The table below gives the surface energy and mean nearest-neighbour distance of 10 films with (11-20) faces, calculated with SevenNet-0 in SevenNet.

```
crystal,crystal structure,film,surface energy (J/m²),mean nearest-neighbour distance (Å)
MgZn4S5(11-20),R3m,7.8 Å,0.5,2.31
TiS(11-20),WC type,6.5 Å,1.0,2.41
HfTaC2(11-20),R-3m,6.4 Å,2.9,2.15
ZnHgS2(11-20),R3m,4.0 Å,0.2,2.34
Sn5Se3S2(11-20),R-3m,6.3 Å,0.3,2.72
NbN(11-20),WC type,8.8 Å,2.1,2.15
GaAl3N4(11-20),R-3m,4.4 Å,3.0,1.99
AuPt(11-20),R-3m,7.0 Å,1.4,2.74
NaCrSe2(11-20),R-3m,3.7 Å,0.3,2.56
TiMoC2(11-20),P-6m2,5.4 Å,1.8,1.99
```

The mean nearest-neighbour distance and the surface energy tend to move in opposite directions: crystals with a larger mean nearest-neighbour distance mostly show a lower surface energy. An exception can be seen in AuPt(11-20), whose mean nearest-neighbour distance (2.74 Å) is larger than that of ZnHgS2(11-20) (2.34 Å), while its surface energy (1.4 J/m²) is higher than that of ZnHgS2(11-20) (0.2 J/m²).